The table covers 6 point defects in crystals that contain niobium. Each row gives maximum gap near the Fermi level and maximum atomic spin moment as calculated with r2SCAN+rVV10, using VASP. I relaxed the crystal structures beforehand with r2SCAN, a different method from the one behind these values.

\begin{tabular}{lrrrr}
\hline
crystal & crystal structure & defect & max. gap near the Fermi level (eV) & max. spin moment of an atom (μB) \\
\hline
K3NbO8 & I-42m & K vacancy (12-fold site), cell of 23 atoms & 3.057 & 0.112 \\
LiNbO3 & R3c & Ga-doped, cell of 40 atoms & 2.740 & 0.509 \\
YNbO4 & C2/c & 12.5\% N & 2.038 & 0.538 \\
Nb4Ag2O11 & R3c & N-doped, cell of 34 atoms & 1.799 & 0.326 \\
Nb2O5 & Pbam & F interstitial, cell of 29 atoms & 1.756 & 0.733 \\
Ta2NbVO10 & Pm & 5\% N & 0.472 & 0.545 \\
\hline
\end{tabular}

Crystals with a larger maximum atomic spin moment mostly have a smaller maximum gap near the Fermi level, though not without exception. Against this tendency, Ga-doped LiNbO3 has a larger maximum atomic spin moment than N-doped Nb4Ag2O11 (0.509 μB against 0.326 μB) and yet a larger maximum gap near the Fermi level (2.740 eV against 1.799 eV). Ta2NbVO10 with 5% N has the smallest maximum gap near the Fermi level, 0.472 eV, and the K vacancy in K3NbO8 the largest, 3.057 eV.